Calculated mean nearest-neighbour distance, formation energy and density of crystals that contain nitrogen

Using the unnamed code with r2SCAN, we computed mean nearest-neighbour distance, formation energy and density for 12 crystals that contain nitrogen. The values follow. The mean atomic mass is not a calculated result but follows from the formula.

| crystal | structure | mean nearest-neighbour distance (Å) | formation energy (eV/atom) | density (g/cm³) | mean atomic mass (u) |
|---|---|---|---|---|---|
| Zr2Ti3MoN6 | Cm | 2.123 | -1.639 | 6.7 | 42 |
| TiTa2NbN4 | I-4m2 | 2.166 | -1.274 | 11.2 | 70 |
| Si3N4 | Fd-3m | 1.803 | -1.122 | 4.0 | 20 |
| Ta2Nb3N5 | R-3m | 2.190 | -1.057 | 11.0 | 71 |
| HfZnGa2N4 | I-42m | 1.984 | -0.820 | 7.4 | 55 |
| Ti2Mo2CN | I-4m2 | 2.018 | -0.660 | 6.9 | 52 |
| Hf2W5N7 | C2/m | 2.172 | -0.507 | 15.3 | 98 |
| WMo3N4 | Fmm2 | 2.153 | -0.438 | 10.9 | 66 |
| Ta3Mo3C5N | P2 | 2.203 | -0.397 | 11.6 | 75 |
| Ga4As2PN | R3m | 2.242 | -0.279 | 5.1 | 59 |
| B2AsN | P3m1 | 1.727 | 0.121 | 4.7 | 28 |
| HgSiN2 | P3m1 | 1.846 | 0.163 | 8.7 | 64 |

A higher mean atomic mass mostly goes with a larger mean nearest-neighbour distance. This does not hold for TiTa2NbN4 and Ga4As2PN. Although TiTa2NbN4 has the higher mean atomic mass (70 u against 59 u), its mean nearest-neighbour distance of 2.166 Å is smaller than the 2.242 Å of Ga4As2PN.